# Table of densities of states near the Fermi level for crystals of space group I4/mmm

For 8 crystals of space group I4/mmm, the densities of states near the Fermi level were calculated with WC using FLEUR MaX-R8.1. The results are given in the table. Prior to these calculations, the crystal structures were relaxed with LDA. Mean atomic masses were computed from the formula of each crystal and are not results of the calculations.

| crystal | DOS within 0.2 eV of the Fermi level (states/eV per atom) | mean atomic mass (u) |
|---|---|---|
| CdAg3 | 0.3 | 109 |
| LiAg3 | 0.3 | 83 |
| MgAg3 | 0.3 | 87 |
| YIr2Si2 | 0.3 | 106 |
| CaAg3 | 0.4 | 91 |
| Ba2IrO4 | 0.5 | 76 |
| Fe2Ni | 0.8 | 57 |
| Ni | 1.3 | 59 |

A higher mean atomic mass is mostly accompanied by a lower density of states near the Fermi level in this table. An exception is CaAg3: its mean atomic mass is higher than that of LiAg3 (91 u against 83 u), yet its density of states near the Fermi level is higher (0.4 states/eV per atom against 0.3 states/eV per atom). Averaged over the 4 crystals that contain silver, the density of states near the Fermi level is 0.3 states/eV per atom, while the other crystals give a mean of 0.7 states/eV per atom.